## Computed values of density and mean nearest-neighbour distance for crystals that contain boron

For 10 crystals that contain boron, the density and mean nearest-neighbour distance were obtained from PBE calculations carried out with GPAW, and the results are collected in the following table. The mean atomic mass is obtained from the formula, not from the computational results.

| crystal | structure | density (g/cm³) | mean nearest-neighbour distance (Å) | mean atomic mass (u) |
|---|---|---|---|---|
| BN | zinc blende | 3.47 | 1.569 | 12.41 |
| B3AsN2 | Imm2 | 4.52 | 1.667 | 22.56 |
| SiPbB12 | P4/mmm | 4.16 | 1.882 | 26.07 |
| CrMoB4 | P-6m2 | 6.21 | 1.897 | 31.86 |
| FeCoB2 | Pmc2_1 | 7.16 | 1.962 | 34.10 |
| CoB | Pnma | 7.45 | 1.964 | 34.87 |
| GePbB2O6 | R-3 | 5.78 | 1.561 | 39.74 |
| VWB4 | P-6m2 | 8.72 | 1.907 | 46.34 |
| Ag3BSe3 | R-3c | 5.61 | 2.279 | 81.62 |
| LuYIr6B4 | P6/mmm | 15.01 | 2.376 | 121.70 |

A higher mean atomic mass is usually accompanied by a larger mean nearest-neighbour distance in this table. Not every crystal fits. GePbB2O6 has a higher mean atomic mass than SiPbB12 (39.74 u against 26.07 u), but a smaller mean nearest-neighbour distance (1.561 Å against 1.882 Å). Similarly, whereas VWB4 has a higher mean atomic mass than CoB (46.34 u and 34.87 u respectively), the mean nearest-neighbour distance of VWB4 is smaller than that of CoB, with values of 1.907 Å and 1.964 Å. At the upper end of the range of mean nearest-neighbour distances stands LuYIr6B4 with 2.376 Å, and at the lower end GePbB2O6 with 1.561 Å.